For 6 crystals of space group P2/c that contain oxygen, the formation energy, net spin moment per atom and lattice parameter b were calculated with r2SCAN using the unnamed plane-wave code. The results are collected in the following table. The mean atomic mass listed in the table is not a result of the calculations but follows directly from the chemical formula.

```
crystal  mean atomic mass (u)  formation energy (eV/atom)  net moment per atom (μB)   b (Å)
CuWO4                      52                       -1.78                      0.17  5.5121
NiWO4                      51                       -1.99                      0.33  5.6605
NbNiO4                     36                       -2.07                      0.17  5.4334
MnWO4                      50                       -2.31                      0.83  5.7540
NbFeO4                     35                       -2.39                      0.83  5.6295
NbMnO4                     35                       -2.55                      0.67  5.6711
```

A larger net spin moment per atom mostly goes together with a larger lattice parameter b in this table. The tendency does not hold for NbFeO4 and NbMnO4: with 0.83 μB the net spin moment per atom of NbFeO4 is larger than the 0.67 μB of NbMnO4, while the lattice parameter b of NbFeO4, 5.6295 Å, is smaller than that of NbMnO4, 5.6711 Å. The largest lattice parameter b in the table belongs to MnWO4 (5.7540 Å), the smallest to NbNiO4 (5.4334 Å).